The following table contains the density of states near the Fermi level, maximum atomic spin moment and degree of spin polarisation near the Fermi level of 13 crystals of three elements. None of the values are measured. They were obtained from calculations with WC in FLEUR. The atomic positions and cell shapes were optimized in advance with another method, r2SCAN. While the other quantities were calculated, the mean atomic mass is obtained simply from the formula.

```
crystal            DOS within 0.2 eV of the Fermi level (states/eV per atom)  mean atomic mass (u)  max. spin moment of an atom (μB)  degree of spin polarisation (%)
Ti3VN4 (Pm-3m)                                                          0.58                 31.32                              0.56                             19.6
SrNi2O3 (Cmmm)                                                          0.66                 42.17                              0.30                             33.3
Fe2PtSn (F-43m)                                                         0.55                106.37                              2.89                             31.4
Fe3Pd3Pt2 (P-4m2)                                                       0.91                109.62                              3.09                             51.9
TaAlCo6 (P-6m2)                                                         1.32                 70.19                              1.05                             54.0
FeCo2Pd (I4/mmm)                                                        1.01                 70.03                              2.79                             70.6
Fe3Ni3Pt2 (P-4m2)                                                       0.97                 91.72                              2.88                             58.2
Fe3Co3Pt2 (P-4m2)                                                       1.01                 91.81                              2.82                             54.4
MnCo5Ni2 (I4/mmm)                                                       1.19                 58.37                              2.78                             34.0
Fe2PdPt5 (I4/mmm)                                                       1.13                149.19                              3.27                             40.3
Mn3AlC (Pm-3m)                                                          1.06                 40.76                              1.99                             46.6
AlFe3C (Pm-3m)                                                          0.95                 41.31                              1.09                             61.4
Mn4In5Ni (P4/mmm)                                                       0.73                 85.25                              3.42                             41.6
```

The values of maximum atomic spin moment span the interval between SrNi2O3, at 0.30 μB, and Mn4In5Ni, at 3.42 μB. Crystals with a higher mean atomic mass tend to have a larger maximum atomic spin moment as well, although the relation is not strict. A case that does not fit is that of Fe2PtSn and Mn4In5Ni. The mean atomic mass is 106.37 u for Fe2PtSn and 85.25 u for Mn4In5Ni, and the maximum atomic spin moment is 2.89 μB and 3.42 μB, so the crystal with the higher mean atomic mass here has the smaller maximum atomic spin moment. The same kind of departure appears when SrNi2O3 is compared with Mn3AlC. At 42.17 u, the mean atomic mass of SrNi2O3 is higher than that of Mn3AlC, which is 40.76 u, but the maximum atomic spin moment of SrNi2O3, at 0.30 μB, is smaller than the value of 1.99 μB for Mn3AlC. A similar mean atomic mass does not guarantee a similar maximum atomic spin moment. For TaAlCo6 the two values are 70.19 u and 1.05 μB, and for FeCo2Pd they are 70.03 u and 2.79 μB.